**Table of mean nearest-neighbour distance and surface energy for films that contain ruthenium**

Below are calculated mean nearest-neighbour distance and surface energy for 9 films that contain ruthenium. The values come from SevenNet-l3i5 calculations run in SevenNet.

```
crystal	crystal structure	film	mean nearest-neighbour distance (Å)	surface energy (J/m²)
NiRuSi4(101)	P4/mmm	9.6 Å	2.3415	1.152
RuGeO4(010)	Cmmm	9.5 Å	1.9133	1.189
Al4CoRu(11-20)	R-3m	8.1 Å	2.4077	1.233
FeRu2Sn(110)	Heusler	4.3 Å	2.5963	1.317
NiRu2Si6(100)	Immm	5.8 Å	2.3522	1.457
ScRu(110)	CsCl type	9.1 Å	2.7073	1.491
CoRuSi2(001)	P2_1	9.1 Å	2.3535	1.625
HfRu(110)	CsCl type	18.1 Å	2.7681	1.743
PtRu(11-20)	WC type	6.9 Å	2.5966	1.760
```

A larger mean nearest-neighbour distance mostly goes with a higher surface energy. Al4CoRu(11-20) has a larger mean nearest-neighbour distance than NiRu2Si6(100), 2.4077 Å against 2.3522 Å, but a lower surface energy, 1.233 J/m² against 1.457 J/m². This runs against the trend.